We calculate the mean nearest-neighbour distance and density of 13 crystals of space group Cm with MACE-MPA-0 in MACE, and the table below gives the results. The column of mean atomic masses needs no calculation, since the formula fixes it.

```
crystal      mean nearest-neighbour distance (Å)  mean atomic mass (u)  density (g/cm³)
AlIn2Sb2As                                  2.66                    96              5.0
TaNbAs3P                                    2.59                    88              8.3
ZnCdSe2                                     2.54                    84              5.2
AlNiAg3                                     2.74                    82              8.4
Cd2GeSnAsP3                                 2.46                    73              4.8
Al2Ni3Sb2                                   2.50                    68              6.9
SiGe7                                       2.45                    67              4.8
TaNb5N10                                    2.01                    49              6.2
Si4Sn                                       2.42                    46              3.3
AlGa3P4                                     2.38                    45              3.6
Zn2SO                                       2.09                    45              4.7
BaNaP6                                      2.41                    43              3.0
Sc3AlGa2N6                                  1.98                    32              4.2
```

The mean nearest-neighbour distance ranges from 1.98 Å for Sc3AlGa2N6 to 2.74 Å for AlNiAg3. Crystals with a larger mean nearest-neighbour distance mostly have a higher mean atomic mass as well. BaNaP6 and TaNb5N10 go against this tendency. The mean nearest-neighbour distance of BaNaP6 is larger (2.41 Å against 2.01 Å), yet its mean atomic mass is lower (43 u against 49 u). The results say nothing about whether all of these crystals can be made. Some of them exist only on paper.